Calculated with SCAN in VASP, the density and mean nearest-neighbour distance of 12 crystals that contain silicon are collected in the table below. The mean atomic mass is not a calculated result but follows from the formula.

\begin{tabular}{lrrrr}
\hline
crystal & structure & density (g/cm³) & mean nearest-neighbour distance (Å) & mean atomic mass (u) \\
\hline
SiSn3 & P3m1 & 5.140 & 2.68 & 96.1 \\
HfSi2 & I4/mmm & 8.271 & 2.66 & 78.2 \\
Nb2NiSi2 & Immm & 7.074 & 2.41 & 60.1 \\
Si3Sn & R3m & 3.614 & 2.41 & 50.7 \\
CoPtSiGe & P4mm & 11.079 & 2.40 & 88.7 \\
FeRuSi4 & Pmma & 5.684 & 2.32 & 44.9 \\
VCo2PtSi2 & P2\_1/m & 9.825 & 2.32 & 70.0 \\
Si3Ge2C & P3m1 & 3.817 & 2.15 & 40.3 \\
Si5C & P3m1 & 2.530 & 2.13 & 25.4 \\
EuSiN2 & P3m1 & 6.412 & 1.87 & 52.0 \\
SiGeSn2O8 & Immm & 6.281 & 1.86 & 38.8 \\
SnSiO4 & Cmmm & 5.936 & 1.83 & 35.1 \\
\hline
\end{tabular}

At 2.68 Å, the mean nearest-neighbour distance of SiSn3 is the largest in the set. That of SnSiO4, 1.83 Å, is the smallest. Where the mean nearest-neighbour distance is larger, the mean atomic mass is usually higher too. An exception is Si3Sn against VCo2PtSi2: Si3Sn has the larger mean nearest-neighbour distance of the two (2.41 Å against 2.32 Å), yet its mean atomic mass of 50.7 u is lower than that of VCo2PtSi2 (70.0 u). Also at odds with the tendency are FeRuSi4 and EuSiN2. With 2.32 Å against 1.87 Å, FeRuSi4 has the larger mean nearest-neighbour distance, while its mean atomic mass is lower (44.9 u compared with 52.0 u for EuSiN2). Nearly equal in mean nearest-neighbour distance, at 2.41 Å and 2.40 Å, Si3Sn and CoPtSiGe still differ clearly in mean atomic mass, at 50.7 u and 88.7 u.